Calculated band gap and electron affinity for films that contain sulfur

Below are the band gap and electron affinity of 9 films that contain sulfur. Every value was computed with r2SCAN using VASP. Before these calculations, all structures had been relaxed using PBEsol.

| crystal | crystal structure | film | band gap (eV) | electron affinity (eV) |
|---|---|---|---|---|
| ZrHfSO3(010) | – | 10 Å, S at the surface | 2.7 | 4.57 |
| NaLiS2(010) | C2/m | 11.4 Å | 1.4 | 3.54 |
| Cd3Se2S(010) | Imm2 | 6.4 Å | 2.0 | 3.95 |
| Al2S3(0001) | R-3c | 5.4 Å | 2.4 | 3.80 |
| CaSO4(110) | F-43m | 9.0 Å | 4.9 | 2.11 |
| MgCdTeS(11-20) | R3m | 4.3 Å | 3.0 | 3.23 |
| SnS(010) | Pnma | 4.0 Å | 1.5 | 3.87 |
| Mg3Se2S(100) | I-4m2 | 8.3 Å | 3.5 | 3.06 |
| CoSbS(100) | Pmn2_1 | 3.6 Å | 0.3 | 4.62 |

- On the whole, crystals with a larger band gap have a smaller electron affinity, though the trend is not strict.
- Comparing ZrHfSO3(010) and NaLiS2(010) shows an exception. The band gap is larger for ZrHfSO3(010) (2.7 eV) than for NaLiS2(010) (1.4 eV). The electron affinity, however, is larger for ZrHfSO3(010) (4.57 eV) than for NaLiS2(010) (3.54 eV).
- In this set, CoSbS(100) has the smallest band gap, at 0.3 eV, and CaSO4(110) the largest band gap, at 4.9 eV.